# Band gap and effective hole mass of crystals that contain aluminium

Below are 6 crystals that contain aluminium. The band gap and effective hole mass in the table come from revPBE+D3 calculations run in SIESTA 5.4.2. All geometries come from an earlier relaxation with PBE. The mean atomic mass is given by the composition, so it does not come out of the calculations.

| crystal | band gap (eV) | hole mass (mₑ) | mean atomic mass (u) |
|---|---|---|---|
| GaAlSb2 (Cm) | 0.457 | 0.108 | 85.06 |
| AlGa5As6 (Cm) | 0.586 | 0.093 | 68.76 |
| AlInCu2O4 (P-31m) | 0.943 | 3.436 | 41.61 |
| GaAlAs2 (Cm) | 1.059 | 0.189 | 61.64 |
| GaAlP2 (Cm) | 1.705 | 0.346 | 39.66 |
| GaAlN2 (Cm) | 2.920 | 0.647 | 31.18 |

GaAlN2 has the largest band gap in the table at 2.920 eV, and GaAlSb2 the smallest band gap at 0.457 eV. There is a tendency for the mean atomic mass to be lower where the band gap is larger. An exception to this is GaAlAs2 compared with AlInCu2O4. Its band gap is larger (1.059 eV against 0.943 eV), and still its mean atomic mass (61.64 u) is higher than that of AlInCu2O4 (41.61 u). Replacing one element by the next one down its group decreases the band gap at each step: GaAlN2 2.920 eV, GaAlP2 1.705 eV, GaAlAs2 1.059 eV, GaAlSb2 0.457 eV.